Here we look at 6 crystals of space group Cm. For each of them the table gives the band gap and effective hole mass, calculated with SCAN in VASP 6.6.1. These calculations start from structures that had been relaxed with r2SCAN, not with the method used for the values themselves.

| crystal | band gap (eV) | hole mass (mₑ) |
|---|---|---|
| Mg2ZrHfTi2O10 | 3.413 | 3.080 |
| ZrSi2SnSO7 | 2.232 | 1.352 |
| CaMgMo2N6 | 0.464 | 1.141 |
| SiGe4SnC6 | 1.527 | 0.380 |
| B6AsN5 | 0.802 | 0.302 |
| Si18GeSn | 0.382 | 0.242 |

Of all the crystals listed, Mg2ZrHfTi2O10 has the largest band gap, at 3.413 eV. The smallest band gap belongs to Si18GeSn, at 0.382 eV. Crystals with a larger band gap tend to have a larger effective hole mass as well. SiGe4SnC6 and CaMgMo2N6 are one example that goes against this tendency. SiGe4SnC6 has the larger band gap (1.527 eV against 0.464 eV), but its effective hole mass is smaller: 0.380 mₑ against 1.141 mₑ.